Calculated mean nearest-neighbour distance and density of crystals that contain magnesium

For 9 crystals that contain magnesium we list here the mean nearest-neighbour distance and density, which were obtained from calculations with PET-OMat-S, carried out in UPET. The mean atomic mass in the table is not a result of the calculations but follows directly from the chemical formula.

```
crystal	structure	mean nearest-neighbour distance (Å)	density (g/cm³)	mean atomic mass (u)
Mg2Cu	Fddd	2.68	3.44	37.39
MgTi	P4/mmm	2.92	3.11	36.09
LiMg7	P-6m2	3.13	1.66	22.13
Mg3ZnS4	C2/m	2.58	3.15	33.32
MgCd3S4	Amm2	2.52	4.01	61.22
MgSc	CsCl type	3.11	2.47	34.63
MgZnSe2	Cm	2.51	4.07	61.91
MgCo2	P6_3/mmc	2.52	5.99	47.39
Mg6Se5S	P3m1	2.56	3.02	47.73
```

- Of the crystals listed, LiMg7 has the largest mean nearest-neighbour distance, 3.13 Å, and MgZnSe2 the smallest, at 2.51 Å.
- A tendency can be seen between the two properties, in that a larger mean nearest-neighbour distance usually comes with a lower mean atomic mass.
- Compare MgTi and Mg3ZnS4. Although the mean nearest-neighbour distance of MgTi is larger (2.92 Å against 2.58 Å), its mean atomic mass (36.09 u) is higher than the 33.32 u of Mg3ZnS4.